Listed below are 10 crystals that contain oxygen together with their minimum direct gap and effective hole mass, as calculated with revTPSS using VASP 6.6.1. Before these calculations, all structures were relaxed with PBE.

```
crystal     structure  minimum direct gap (eV)  hole mass (mₑ)
ZrO2             Pnma                    4.192           2.038
Li2SnTeO6          R3                    2.014           2.506
KScTi2O6       P4/mmm                    1.946           1.399
ScAl2InO6          R3                    3.452           2.012
CaTi2SnO6      P4/mmm                    1.746           0.790
LuYAl2O6        P-3m1                    3.898           1.150
MgTiO3           C2/m                    3.017           2.570
CaMn2O4          Fddd                    1.669           1.951
KSn4P3O12         R3c                    3.970           2.191
Sr3Zr2HfO9      P-3m1                    3.728           1.239
```

The minimum direct gap ranges from 1.669 eV for CaMn2O4 to 4.192 eV for ZrO2. Within this set, the effective hole mass does not follow the minimum direct gap in any clear way. Splitting the table by whether the crystals contain titanium gives a mean minimum direct gap of 2.236 eV for those 3 and 3.275 eV for the rest.